# Values of band gaps in crystals of space group R3m

Using Quantum ESPRESSO 7.5 and LDA, we obtained the band gaps of 11 crystals of space group R3m, listed in the table that follows. Structural relaxation was carried out separately, with PBE+D3(BJ), ahead of these calculations. The mean atomic mass in the table is not a calculated quantity. It follows directly from the chemical formula.

| crystal | mean atomic mass (u) | band gap (eV) |
|---|---|---|
| GaS | 50.9 | 1.29 |
| TaVWMoO11 | 45.8 | 1.31 |
| Hg2AsI | 150.8 | 0.00 |
| Hg2PBr | 128.0 | 0.00 |
| TaSeS | 97.3 | 0.00 |
| TaS2 | 81.7 | 0.00 |
| CdGeS3 | 56.2 | 0.00 |
| Al2SeS | 41.2 | 1.15 |
| GaSe | 74.3 | 0.53 |
| TaVMo2O11 | 40.0 | 1.30 |
| BiSbS3 | 85.4 | 0.28 |

The mean atomic mass and the band gap largely run against each other here: a higher mean atomic mass usually comes with a smaller band gap. One exception is given by BiSbS3 and CdGeS3: the mean atomic mass is higher for BiSbS3 (85.4 u) than for CdGeS3 (56.2 u), while the band gap is larger for BiSbS3 (0.28 eV) than for CdGeS3 (0.00 eV).